The following table collects calculated values of the elastic constant C12, mean nearest-neighbour distance and longitudinal speed of sound for 10 crystals of two elements. Each value was obtained with PBE, as implemented in Quantum ESPRESSO 7.5.

```json
[
  {"crystal": "NaCl", "structure": "rock salt", "C12 (GPa)": 11.82, "mean nearest-neighbour distance (Å)": 2.851, "longitudinal speed of sound (km/s)": 4.5},
  {"crystal": "CrTe", "structure": "rock salt", "C12 (GPa)": 25.20, "mean nearest-neighbour distance (Å)": 2.867, "longitudinal speed of sound (km/s)": 4.0},
  {"crystal": "MnAl", "structure": "P4/mmm", "C12 (GPa)": 40.95, "mean nearest-neighbour distance (Å)": 2.620, "longitudinal speed of sound (km/s)": 6.8},
  {"crystal": "Be5Pt", "structure": "F-43m", "C12 (GPa)": 54.95, "mean nearest-neighbour distance (Å)": 2.227, "longitudinal speed of sound (km/s)": 7.2},
  {"crystal": "ScSi3", "structure": "Cu3Au type", "C12 (GPa)": 74.84, "mean nearest-neighbour distance (Å)": 2.804, "longitudinal speed of sound (km/s)": 6.7},
  {"crystal": "BeO", "structure": "wurtzite", "C12 (GPa)": 118.07, "mean nearest-neighbour distance (Å)": 1.657, "longitudinal speed of sound (km/s)": 11.9},
  {"crystal": "Cu3Pd", "structure": "Cu3Au type", "C12 (GPa)": 127.79, "mean nearest-neighbour distance (Å)": 2.627, "longitudinal speed of sound (km/s)": 4.7},
  {"crystal": "GaRu", "structure": "CsCl type", "C12 (GPa)": 154.60, "mean nearest-neighbour distance (Å)": 2.624, "longitudinal speed of sound (km/s)": 5.6},
  {"crystal": "FeNi3", "structure": "Cu3Au type", "C12 (GPa)": 156.61, "mean nearest-neighbour distance (Å)": 2.508, "longitudinal speed of sound (km/s)": 6.2},
  {"crystal": "FeMo", "structure": "CsCl type", "C12 (GPa)": 190.21, "mean nearest-neighbour distance (Å)": 2.607, "longitudinal speed of sound (km/s)": 5.6}
]
```

The longitudinal speed of sound ranges from 4.0 km/s for CrTe to 11.9 km/s for BeO. The mean nearest-neighbour distance and the longitudinal speed of sound tend to move in opposite directions. ScSi3 and FeMo run against this tendency. ScSi3 has the larger mean nearest-neighbour distance (2.804 Å against 2.607 Å), yet its longitudinal speed of sound is higher (6.7 km/s against 5.6 km/s). MnAl and FeNi3 form a second exception. MnAl has the larger mean nearest-neighbour distance of the two, at 2.620 Å against 2.508 Å. Its longitudinal speed of sound, however, is higher than that of FeNi3, at 6.8 km/s against 6.2 km/s.